Below are the calculated change in volume per atom, density of states near the Fermi level and distance to the site's neighbours of 11 point defects in crystals that contain germanium. All values were obtained with LDA in CP2K.

```
crystal,crystal structure,defect,change in volume (%),DOS within 0.4 eV of the Fermi level (states/eV per atom),mean distance to neighbours (Å)
SiGeSn2,P3m1,"B-doped, cell of 32 atoms",-2.7,0.123,2.26
Si2GeC,Cm,8.33% Ga,0.5,0.128,2.06
Ge2Sn3,Cm,25% Si,-1.3,0.418,2.94
Ni3Ge,Cu3Au type,25% Ga,0.2,0.824,2.47
Si4GeSn3,P-43m,12.5% Ga,0.7,0.179,2.52
Si3Ge5Sn3C,P3m1,20% Al,1.4,0.173,2.50
Si3Ge3SnC,Pm,8.33% As,0.4,0.154,2.45
SiGeSn,P-3m1,12.5% P,-0.2,0.136,2.44
Si2Ge5C,P3m1,20% In,4.6,0.157,2.17
Ge3Sn,P3m1,11.1% P,-1.4,0.163,2.48
GeSb2Te4,R-3m,"6.25% I, +1.5% biaxial strain in the (0001) plane",1.1,0.429,3.24
```

The distance to the site's neighbours is mostly larger where the density of states near the Fermi level is higher, though not in every case. Ni3Ge with 25% Ga and Si4GeSn3 with 12.5% Ga run against this tendency: Ni3Ge with 25% Ga has the higher density of states near the Fermi level (0.824 states/eV per atom against 0.179 states/eV per atom), yet its distance to the site's neighbours is smaller (2.47 Å against 2.52 Å).